The table gives mean nearest-neighbour distance, density and band gap for 9 crystals that contain copper, calculated with r2SCAN+D3(BJ)-ATM in the unnamed plane-wave code.

| crystal | structure | mean nearest-neighbour distance (Å) | density (g/cm³) | band gap (eV) |
|---|---|---|---|---|
| Cu3Ag | Cu3Au type | 2.63 | 9.669 | 0.0 |
| AlCu8 | I4/mmm | 2.52 | 8.522 | 0.0 |
| TiCu | P4/nmm | 2.57 | 6.641 | 0.0 |
| Cu2S | P4_32_12 | 2.27 | 6.138 | 0.9 |
| ZnCuAgSnS4 | I-4 | 2.34 | 4.771 | 0.4 |
| CuS | P6_3mc | 2.23 | 4.659 | 0.0 |
| Ga2CuPS2 | I-4m2 | 2.30 | 4.351 | 0.8 |
| CuHClF | R3m | 1.54 | 2.923 | 1.5 |
| CuH12C4N20Cl2 | P4nc | 1.23 | 2.018 | 1.4 |

As a rule, though not in every case, the crystals with a larger mean nearest-neighbour distance also have a higher density. TiCu and AlCu8 go against this tendency. The mean nearest-neighbour distance of TiCu is 2.57 Å and that of AlCu8 is 2.52 Å, but the density of TiCu, 6.641 g/cm³, is lower than that of AlCu8, 8.522 g/cm³. Mean nearest-neighbour distance ranges from 1.23 Å for CuH12C4N20Cl2 to 2.63 Å for Cu3Ag.